This file covers 6 crystals that contain silicon. Their density, mean nearest-neighbour distance, formation energy and maximum atomic spin moment are results of calculations with PBEsol in the unnamed plane-wave code, not measured values.

```
crystal       structure  density (g/cm³)  mean nearest-neighbour distance (Å)  formation energy (eV/atom)  max. spin moment of an atom (μB)
TiSi2SnC2          Imm2            4.638                                2.048                      0.2096                             0.641
CrMoSi2S2          P2/m            4.576                                2.303                     −0.1345                             0.893
Co5Si3Ge2          C2/m            7.857                                2.347                     −0.3484                             0.556
DyMn2Si2         I4/mmm            7.253                                2.461                     −0.6494                             4.757
La2Fe3Ru3Si4       P2/m            7.769                                2.479                     −0.5796                             1.359
Sc2V2SiGe          P4mm            4.951                                2.604                     −0.6707                             0.121
```

The formation energy ranges from −0.6707 eV/atom for Sc2V2SiGe to 0.2096 eV/atom for TiSi2SnC2. Crystals with a larger mean nearest-neighbour distance tend to have a lower formation energy, although the relation is not strict. La2Fe3Ru3Si4 and DyMn2Si2 run against the tendency: with a mean nearest-neighbour distance of 2.479 Å against 2.461 Å, La2Fe3Ru3Si4 has the larger mean nearest-neighbour distance, whereas its formation energy, −0.5796 eV/atom against −0.6494 eV/atom, is higher.